Computed bulk modulus and mean nearest-neighbour distance of selected crystals of two elements

This table holds calculated bulk modulus and mean nearest-neighbour distance for 7 crystals of two elements. The calculations were done in Quantum ESPRESSO 7.5 at the LDA level.

\begin{tabular}{lrr}
\hline
crystal & bulk modulus (GPa) & mean nearest-neighbour distance (Å) \\
\hline
LaTl (CsCl type) & 60.2 & 3.356 \\
YZn (CsCl type) & 73.7 & 3.005 \\
ScPt (CsCl type) & 162.4 & 2.796 \\
ScCu (CsCl type) & 108.8 & 2.742 \\
AlPt (CsCl type) & 214.8 & 2.631 \\
VW (CsCl type) & 279.1 & 2.619 \\
SnC (zinc blende) & 143.2 & 2.165 \\
\hline
\end{tabular}

On the whole, a higher bulk modulus goes together with a smaller mean nearest-neighbour distance in this table. One exception is AlPt. Its bulk modulus is higher than that of SnC (214.8 GPa against 143.2 GPa), and still its mean nearest-neighbour distance, at 2.631 Å, is larger than that of SnC, at 2.165 Å. The largest mean nearest-neighbour distance in the table belongs to LaTl, at 3.356 Å. The smallest belongs to SnC, at 2.165 Å.